Below are 7 crystals that contain gallium with their minimum direct gap and formation energy. All values are calculated: PBE, run in Quantum ESPRESSO.

| crystal | structure | minimum direct gap (eV) | formation energy (eV/atom) |
|---|---|---|---|
| MgGa2O4 | R3m | 2.371 | -2.09 |
| Y2AlGaN4 | Pm | 1.461 | -1.09 |
| Al3GaIn2N6 | P3m1 | 0.811 | -0.64 |
| Al3Ga2As2P3 | Cm | 1.719 | -0.50 |
| AlGa3InP5 | Imm2 | 1.401 | -0.42 |
| AlGaIn3P5 | Cm | 0.980 | -0.34 |
| AlGa3Sb2P2 | Pmm2 | 0.177 | -0.25 |

The formation energy ranges from -2.09 eV/atom for MgGa2O4 to -0.25 eV/atom for AlGa3Sb2P2. The minimum direct gap and the formation energy tend to move in opposite directions here. AlGa3InP5 and Al3GaIn2N6 go against this. AlGa3InP5 has the larger minimum direct gap (1.401 eV against 0.811 eV), yet its formation energy is higher: -0.42 eV/atom against -0.64 eV/atom. I split the table: 4 crystals contain phosphorus, with a mean formation energy of -0.38 eV/atom. The rest have a mean of -1.27 eV/atom.

These results say nothing about whether each crystal can actually be made, and some have never left paper.